For this table I ran the unnamed code with r2SCANh on 8 films that contain oxygen and took their minimum direct gap, ionisation energy and electron affinity from the output. Before these calculations I had relaxed the crystal structures with PBEsol.

| crystal | crystal structure | film | minimum direct gap (eV) | ionisation energy (eV) | electron affinity (eV) |
|---|---|---|---|---|---|
| HfSiO4(010) | Cmmm | 9.8 Å | 2.50 | 7.68 | 5.221 |
| InCuO2(11-20) | R-3m | 9.9 Å | 1.22 | 4.94 | 3.722 |
| HfCdO3(11-20) | R3c | 8.3 Å | 3.53 | 7.02 | 3.490 |
| La3YO6(11-20) | P3m1 | 5.8 Å | 3.67 | 4.34 | 0.771 |
| VTlO3(010) | Pbcm | 21.9 Å | 3.69 | 7.71 | 4.028 |
| Mg3ZnO4(110) | P4/mmm | 10.6 Å | 4.40 | 5.49 | 1.572 |
| Cs2CuAuO2(010) | C2/m | 8.7 Å | 1.72 | 2.87 | 1.154 |
| GaInO3(001) | C2/m | 17.7 Å | 1.91 | 7.32 | 5.440 |

I get the largest electron affinity for GaInO3(001) (5.440 eV) and the smallest electron affinity for La3YO6(11-20) (0.771 eV). Where the electron affinity is larger, the ionisation energy is mostly higher as well. I'd point out GaInO3(001) and VTlO3(010) as a counterexample. GaInO3(001) has an electron affinity of 5.440 eV and VTlO3(010) one of 4.028 eV, while their ionisation energies are 7.32 eV and 7.71 eV, so the ionisation energy of GaInO3(001) is lower.